The table summarizes MACE-MPA-0+D3(BJ) results from MACE for the formation energy, Poisson's ratio and density of 11 crystals of space group P3m1 that contain oxygen.

| crystal | formation energy (eV/atom) | Poisson's ratio | density (g/cm³) |
|---|---|---|---|
| La5YO9 | -3.6804 | 0.37 | 6.5 |
| MgZn4Cd3O8 | -1.5424 | 0.39 | 5.7 |
| Mg2ZnCdO4 | -2.0766 | 0.38 | 4.6 |
| GePbCO | -0.1935 | 0.38 | 8.1 |
| YGaO3 | -2.7514 | 0.34 | 5.5 |
| Mg3Zn4CdO8 | -1.9883 | 0.37 | 4.8 |
| ScGaO3 | -2.8096 | 0.25 | 4.5 |
| Mg3Zn2CdO6 | -2.1138 | 0.36 | 4.5 |
| LuYO3 | -3.8062 | 0.34 | 8.0 |
| MgZnCdO3 | -1.8178 | 0.38 | 5.2 |
| Mg3ZnSiGeO8 | -2.5196 | 0.33 | 4.0 |

Broadly, crystals with a higher Poisson's ratio also tend to have a higher formation energy. Still, there are departures from the trend, such as La5YO9 and Mg3ZnSiGeO8. Here La5YO9 has the higher Poisson's ratio, at 0.37 against 0.33, while its formation energy is lower, at -3.6804 eV/atom against -2.5196 eV/atom. Likewise, the Poisson's ratio of LuYO3 (0.34) is higher than that of ScGaO3 (0.25), even though the formation energy of LuYO3 is lower: -3.8062 eV/atom against -2.8096 eV/atom. The mean Poisson's ratio is 0.38 among the 5 crystals that contain cadmium and 0.34 among the rest. The Poisson's ratio spans from 0.25 for ScGaO3 up to 0.39 for MgZn4Cd3O8.